Crystals that contain iridium: net spin moment per atom, mean nearest-neighbour distance and density

The net spin moment per atom, mean nearest-neighbour distance and density of 13 crystals that contain iridium were obtained from PBE calculations run in VASP, and the results are tabulated here.

```
crystal,net moment per atom (μB),mean nearest-neighbour distance (Å),density (g/cm³)
Co2NiIr (Pmmm),1.02,2.5016,12.85
Fe2Ni3Pd2Ir (Pmm2),1.17,2.5384,11.16
Ba2CaIrO6 (Fm-3m),0.28,2.1946,6.60
Co6AgIr (P-6m2),1.34,2.5057,11.12
CoIr3C (P4/mmm),0.43,2.1513,16.92
TaCo5IrMo (Amm2),0.22,2.5271,12.80
NbV2IrO8 (C2/m),0.16,1.9552,6.62
NiCu3Pt2Ir3 (P31m),0.19,2.6390,16.36
CoIr (NiAs type),0.86,2.6021,16.13
LiAg3Ir2O6 (C2/m),0.17,2.0599,8.57
LiIrF6 (R-3),0.25,1.9317,4.74
Ag2PtIr (Pmm2),0.05,2.7582,15.47
Co2Ir (P3m1),0.00,2.5277,13.84
```

No crystal in the table had a mean nearest-neighbour distance above that of Ag2PtIr, which was 2.7582 Å, or below that of LiIrF6, which was 1.9317 Å. In most cases, a larger mean nearest-neighbour distance went with a higher density. The tendency did not hold for Fe2Ni3Pd2Ir and CoIr3C. Fe2Ni3Pd2Ir had a mean nearest-neighbour distance of 2.5384 Å and a density of 11.16 g/cm³, while CoIr3C had 2.1513 Å and 16.92 g/cm³, so the larger mean nearest-neighbour distance came with the lower density.